# Crystals of two elements compared by product of resistivity and mean free path and formation energy

The table below lists the product of resistivity and mean free path and formation energy of 11 crystals of two elements, calculated with r2SCAN in the unnamed code.

\begin{tabular}{lrr}
\hline
crystal & resistivity × mean free path (×10⁻¹⁶ Ω m²) & formation energy (eV/atom) \\
\hline
ZrOs (CsCl type) & 20.0 & -0.64 \\
Na2In (I4/mcm) & 16.3 & -0.13 \\
LaI2 (fluorite) & 14.9 & -1.55 \\
LaSe (rock salt) & 12.0 & -2.26 \\
TiAl5 (C2/m) & 10.4 & -0.16 \\
ZnNi (P4/mmm) & 9.8 & -0.25 \\
SnAs (rock salt) & 9.6 & -0.06 \\
InNi3 (I4/mmm) & 9.6 & -0.02 \\
WMo2 (P-3m1) & 7.4 & 0.00 \\
Al5Cu (P2/m) & 7.0 & -0.02 \\
NbW (CsCl type) & 6.9 & -0.04 \\
\hline
\end{tabular}

Of all entries, ZrOs has the largest product of resistivity and mean free path at 20.0 ×10⁻¹⁶ Ω m², while NbW has the smallest at 6.9 ×10⁻¹⁶ Ω m². Formation energy and product of resistivity and mean free path tend to move in opposite directions here, with some exceptions. Compare ZrOs with LaSe. The formation energy of ZrOs is higher (−0.64 eV/atom against −2.26 eV/atom), yet its product of resistivity and mean free path (20.0 ×10⁻¹⁶ Ω m²) is larger than that of LaSe (12.0 ×10⁻¹⁶ Ω m²).